I ran PBE calculations in the unnamed code for 18 point defects in crystals that contain oxygen, and the table gives their maximum atomic spin moment, change in volume per atom and distance to the site's neighbours.

```json
[
  {"crystal": "MnAlO3", "crystal structure": "P-1", "defect": "Sn-doped, cell of 30 atoms", "max. spin moment of an atom (μB)": 3.7, "change in volume (%)": 2.542, "mean distance to neighbours (Å)": 2.07},
  {"crystal": "Fe2PbAs2H2O10", "crystal structure": "C2/m", "defect": "25% Pt", "max. spin moment of an atom (μB)": 3.7, "change in volume (%)": 1.212, "mean distance to neighbours (Å)": 2.04},
  {"crystal": "MnIn2FeO6", "crystal structure": "P-6m2", "defect": "Hg-doped, cell of 30 atoms", "max. spin moment of an atom (μB)": 3.1, "change in volume (%)": -0.521, "mean distance to neighbours (Å)": 2.40},
  {"crystal": "CoSO4", "crystal structure": "Cmcm", "defect": "N-doped, cell of 36 atoms", "max. spin moment of an atom (μB)": 2.6, "change in volume (%)": -0.393, "mean distance to neighbours (Å)": 1.57},
  {"crystal": "NiSbO3", "crystal structure": "R3", "defect": "F-doped, cell of 40 atoms", "max. spin moment of an atom (μB)": 1.4, "change in volume (%)": 1.030, "mean distance to neighbours (Å)": 2.31},
  {"crystal": "V2In2S3O3", "crystal structure": "C2", "defect": "11.1% Cl", "max. spin moment of an atom (μB)": 1.4, "change in volume (%)": 1.723, "mean distance to neighbours (Å)": 2.81},
  {"crystal": "TiV3O8", "crystal structure": "Cmmm", "defect": "N-doped, cell of 24 atoms", "max. spin moment of an atom (μB)": 1.0, "change in volume (%)": 2.564, "mean distance to neighbours (Å)": 1.89},
  {"crystal": "TiO2", "crystal structure": "Fd-3m", "defect": "25% Yb", "max. spin moment of an atom (μB)": 0.9, "change in volume (%)": 11.170, "mean distance to neighbours (Å)": 2.08},
  {"crystal": "La2O3", "crystal structure": "P6/mmm", "defect": "N-doped, cell of 30 atoms", "max. spin moment of an atom (μB)": 0.7, "change in volume (%)": 0.784, "mean distance to neighbours (Å)": 2.52},
  {"crystal": "Si2GeO6", "crystal structure": "C2", "defect": "4.17% N", "max. spin moment of an atom (μB)": 0.5, "change in volume (%)": 0.578, "mean distance to neighbours (Å)": 1.78},
  {"crystal": "W3MoO12", "crystal structure": "P4", "defect": "4.17% N", "max. spin moment of an atom (μB)": 0.4, "change in volume (%)": 0.355, "mean distance to neighbours (Å)": 1.79},
  {"crystal": "HfO2", "crystal structure": "Pca2_1", "defect": "P-doped, cell of 24 atoms", "max. spin moment of an atom (μB)": 0.4, "change in volume (%)": 4.010, "mean distance to neighbours (Å)": 2.47},
  {"crystal": "Ba2LaSbO6", "crystal structure": "R-3", "defect": "P-doped, cell of 40 atoms", "max. spin moment of an atom (μB)": 0.3, "change in volume (%)": 3.330, "mean distance to neighbours (Å)": 2.38},
  {"crystal": "SnO2", "crystal structure": "P3_121", "defect": "11.1% Ga", "max. spin moment of an atom (μB)": 0.2, "change in volume (%)": -2.480, "mean distance to neighbours (Å)": 1.86},
  {"crystal": "ScTaPb2O6", "crystal structure": "Amm2", "defect": "In-doped, cell of 30 atoms", "max. spin moment of an atom (μB)": 0.2, "change in volume (%)": -0.077, "mean distance to neighbours (Å)": 2.26},
  {"crystal": "GeSnO4", "crystal structure": "I4_1/a", "defect": "25% In", "max. spin moment of an atom (μB)": 0.1, "change in volume (%)": 3.199, "mean distance to neighbours (Å)": 2.12},
  {"crystal": "AlGaO3", "crystal structure": "R-3", "defect": "7.14% Zn", "max. spin moment of an atom (μB)": 0.1, "change in volume (%)": 0.771, "mean distance to neighbours (Å)": 2.06},
  {"crystal": "LiSiNO", "crystal structure": "Pca2_1", "defect": "Cd-doped, cell of 32 atoms", "max. spin moment of an atom (μB)": 0.1, "change in volume (%)": 5.088, "mean distance to neighbours (Å)": 2.32}
]
```

Across the table, the maximum atomic spin moment and the change in volume per atom vary without a clear pattern between them.